# Table of minimum direct gaps for crystals that contain tungsten

Listed below are 9 crystals that contain tungsten with their minimum direct gaps, as calculated with LDA in GPAW. The geometries used here came from an earlier relaxation with r2SCAN+D3(BJ). The mean atomic mass was not a calculated result. It followed directly from the chemical formula.

```
crystal           minimum direct gap (eV)  mean atomic mass (u)
W4Se7S (R3m)                        1.398                   110
Cu2WS4 (I-42m)                      1.741                    63
W2SeS3 (P2/m)                       1.442                    90
WMoSe2S2 (P-3m1)                    1.267                    84
W4Se5S3 (Cm)                        1.341                   102
WMoTe4 (Cm)                         1.032                   132
WMoS4 (P-3m1)                       1.462                    68
WMo3Se2S6 (Cm)                      1.404                    68
W2Mo2Se3S5 (Cm)                     1.507                    80
```

The crystals with the higher mean atomic mass generally had the smaller minimum direct gap. Not every crystal followed this tendency. W4Se7S, with a mean atomic mass of 110 u, had a higher mean atomic mass than WMoSe2S2 (84 u), yet its minimum direct gap of 1.398 eV was larger than the 1.267 eV of WMoSe2S2. Cu2WS4 showed the largest minimum direct gap in the table (1.741 eV), while the smallest minimum direct gap, 1.032 eV, was found for WMoTe4.